Calculated maximum gap near the Fermi level and maximum atomic spin moment of 16 point defects in crystals that contain oxygen are given below. Method: optB88-vdW. Program: VASP 6.6.1. Structures: relaxed with PBEsol prior to these calculations.

| crystal | crystal structure | defect | max. gap near the Fermi level (eV) | max. spin moment of an atom (μB) |
|---|---|---|---|---|
| ZnBe3O4 | I-42m | Be vacancy (site 2 of 2), +0.5% biaxial strain in the (001) plane, cell of 39 atoms | 4.524 | 0.240 |
| SiO2 | P3_121 | 5.56% N | 3.998 | 0.540 |
| Mg2SiGeO6 | R3 | Ge vacancy, cell of 39 atoms | 3.948 | 0.466 |
| LaGaO3 | Imma | La vacancy, cell of 29 atoms | 3.539 | 0.388 |
| Zr3HfO8 | Pmm2 | Nb-doped, cell of 24 atoms | 3.391 | 0.796 |
| GeO2 | P3_221 | 16.7% Al | 3.058 | 0.229 |
| NbPO5 | P4/nmm | O vacancy (next to 1 Nb), cell of 27 atoms | 2.928 | 1.108 |
| YNbGe2O8 | I-4 | Nb-on-Ge antisite (site 2 of 2), cell of 24 atoms | 2.733 | 0.395 |
| Zr3GeO8 | Cmmm | Zr vacancy (site 1 of 2), cell of 23 atoms | 2.579 | 0.791 |
| MgZnO2 | P3m1 | Zn vacancy, cell of 35 atoms | 2.124 | 0.231 |
| AlGaIn2O6 | P-6m2 | In vacancy, cell of 29 atoms | 2.079 | 0.294 |
| K2TaSbO6 | Fm-3m | N-doped, cell of 40 atoms | 1.878 | 0.451 |
| K3Ta2NbO9 | P4/mmm | F interstitial, cell of 31 atoms | 1.115 | 0.466 |
| LiTaO3 | R3c | Rh-doped, cell of 40 atoms | 0.986 | 1.508 |
| YAsO4 | I4_1/amd | Y interstitial, cell of 37 atoms | 0.933 | 0.134 |
| ScInCu2O4 | P-3m1 | Cu-on-In antisite, −1% biaxial strain in the (0001) plane, cell of 32 atoms | 0.757 | 0.740 |

Of the crystals listed, Rh-doped LiTaO3 has the largest maximum atomic spin moment and the Y interstitial in YAsO4 the smallest. For these crystals, maximum atomic spin moment and maximum gap near the Fermi level are not related in any evident way. The mean maximum atomic spin moment is 0.808 μB among the 3 crystals that contain tantalum and 0.489 μB among the others.